Density and volume per atom for a set of crystals with the fluorite structure

For each of 13 crystals with the fluorite structure, density and volume per atom are given. These were obtained with r2SCAN, run in the unnamed plane-wave code.

\begin{tabular}{lrr}
\hline
crystal & density (g/cm³) & volume per atom (Å³) \\
\hline
ThSi2 & 6.05 & 26.4 \\
CaSi2 & 2.21 & 24.1 \\
ZnIn2 & 7.00 & 23.3 \\
PaS2 & 7.08 & 23.1 \\
AuPd2 & 11.90 & 19.1 \\
PbF2 & 7.85 & 17.3 \\
SrF2 & 4.30 & 16.2 \\
CaO2 & 2.92 & 13.7 \\
PaO2 & 10.87 & 13.4 \\
SnO2 & 7.69 & 10.8 \\
IrO2 & 12.56 & 9.9 \\
VO2 & 5.27 & 8.7 \\
VH2 & 4.79 & 6.1 \\
\hline
\end{tabular}

No clear relation between the volume per atom and the density is seen in this table. Relation used: density equals mean atomic mass divided by volume per atom. The factor 1.6605 converts u/Å³ to g/cm³. The highest density is found for IrO2 (12.56 g/cm³), the lowest for CaSi2 (2.21 g/cm³).